Comparing formation energy and density of states near the Fermi level across crystals of space group P-6m2

Below are 12 crystals of space group P-6m2. Their formation energy and density of states near the Fermi level come from calculations with PBE, run in CP2K 2026.2. The mean atomic mass is not a calculated result. It follows directly from the formula of each crystal.

| crystal | mean atomic mass (u) | formation energy (eV/atom) | DOS within 0.2 eV of the Fermi level (states/eV per atom) |
|---|---|---|---|
| Li2TaZnO4 | 40.53 | -2.07 | 0.08 |
| Li2MnZnO4 | 24.77 | -1.66 | 0.48 |
| Na2NbCuO4 | 33.30 | -1.59 | 0.21 |
| TaNb3N4 | 64.46 | -1.25 | 0.20 |
| Sc2AlAs3 | 56.94 | -0.89 | 0.19 |
| Al3Cu3Pt2 | 82.72 | -0.46 | 0.45 |
| Pt4SiGe | 146.84 | -0.28 | 0.45 |
| PdIrRe6 | 176.99 | -0.14 | 0.50 |
| Ru6WMo | 110.78 | -0.06 | 1.03 |
| MgHfHg6 | 175.79 | 0.01 | 0.49 |
| In2NiCu2Au | 102.07 | 0.06 | 0.33 |
| Mn6GaSn | 64.76 | 0.15 | 1.03 |

- For most crystals here, the formation energy and the density of states near the Fermi level change in the same direction. A higher formation energy usually comes with a higher density of states near the Fermi level.
- The tendency does not hold everywhere. Take Sc2AlAs3 and Li2MnZnO4. The formation energy of Sc2AlAs3 is -0.89 eV/atom and that of Li2MnZnO4 is -1.66 eV/atom, so Sc2AlAs3 has the higher formation energy. Even so, the density of states near the Fermi level of Sc2AlAs3 is lower than that of Li2MnZnO4, 0.19 states/eV per atom compared with 0.48 states/eV per atom.
- The 3 crystals that contain oxygen have a mean density of states near the Fermi level of 0.26 states/eV per atom. For the rest, the mean is 0.52 states/eV per atom.

These results come from calculations alone. They do not show that all of the crystals can be made, and some have only ever existed on paper.